**Computed lattice parameter a and minimum direct gap for crystals of space group P2/m**

The lattice parameter a and minimum direct gap given here for 7 crystals of space group P2/m are results of PBE+D3 calculations run in SIESTA. The mean atomic mass follows from the chemical formula alone.

\begin{tabular}{lrrr}
\hline
crystal & mean atomic mass (u) & a (Å) & minimum direct gap (eV) \\
\hline
BaCaMg4Sb4 & 76.17 & 7.827 & 1.01 \\
BaCaMg4P4 & 39.85 & 7.244 & 1.33 \\
BiSbTe3 & 142.71 & 7.624 & 0.21 \\
Zn2GaAgO4 & 46.54 & 5.440 & 0.76 \\
BaCaMg4As4 & 57.43 & 7.406 & 1.27 \\
InAgI4 & 121.71 & 6.854 & 0.78 \\
BaCaMg4Bi4 & 111.05 & 7.948 & 0.43 \\
\hline
\end{tabular}

The minimum direct gap tends to fall as the mean atomic mass rises across the table. The tendency does not hold for BaCaMg4Sb4 and Zn2GaAgO4. Although BaCaMg4Sb4 has a higher mean atomic mass, 76.17 u against 46.54 u, its minimum direct gap of 1.01 eV is larger than the 0.76 eV of Zn2GaAgO4. The mean minimum direct gap is 1.01 eV for the 4 crystals that contain calcium and 0.58 eV for the others. Replacing one element by the next in its group decreases the minimum direct gap each time: BaCaMg4P4 1.33 eV, BaCaMg4As4 1.27 eV, BaCaMg4Sb4 1.01 eV, BaCaMg4Bi4 0.43 eV.